Crystals of space group P2 that contain silicon: density and volume per atom

For 10 crystals of space group P2 that contain silicon, the table gives the density and volume per atom as calculated with PBEsol in VASP. We obtain the mean atomic mass from the formula alone, not from the calculations.

| crystal | density (g/cm³) | mean atomic mass (u) | volume per atom (Å³) |
|---|---|---|---|
| SiSnPb2O8 | 8.170 | 57.4 | 11.674 |
| SiGeO4 | 3.448 | 27.5 | 13.221 |
| ZrTiWSi6 | 6.304 | 54.6 | 14.383 |
| ZrVSi4 | 4.895 | 42.4 | 14.388 |
| ZrTaWSi6 | 7.930 | 69.4 | 14.531 |
| Zr2TiVSi8 | 4.758 | 42.2 | 14.714 |
| ZrHfTi2Si4Ge4 | 6.756 | 64.0 | 15.738 |
| ZrTiSi2Ge2 | 5.943 | 56.8 | 15.857 |
| TiSiGeO6 | 2.701 | 27.2 | 16.705 |
| Si10GeSn5 | 4.058 | 59.2 | 24.219 |

We find the highest density for SiSnPb2O8, at 8.170 g/cm³, and the lowest density for TiSiGeO6, at 2.701 g/cm³. Crystals with a higher density mostly have a higher mean atomic mass as well. ZrTiWSi6 and Si10GeSn5 break the tendency. The density is higher for ZrTiWSi6 (6.304 g/cm³, against 4.058 g/cm³), while the mean atomic mass is lower for ZrTiWSi6 (54.6 u, against 59.2 u). Why is Si10GeSn5 less dense than ZrTiWSi6 although its atoms are heavier? Density equals mean atomic mass over volume per atom, and the volume per atom of Si10GeSn5 is 24.219 Å³, against 14.383 Å³ for ZrTiWSi6. That larger volume more than makes up for the heavier atoms. If we take the 5 crystals that contain germanium, their density averages 4.581 g/cm³. The rest average 6.411 g/cm³.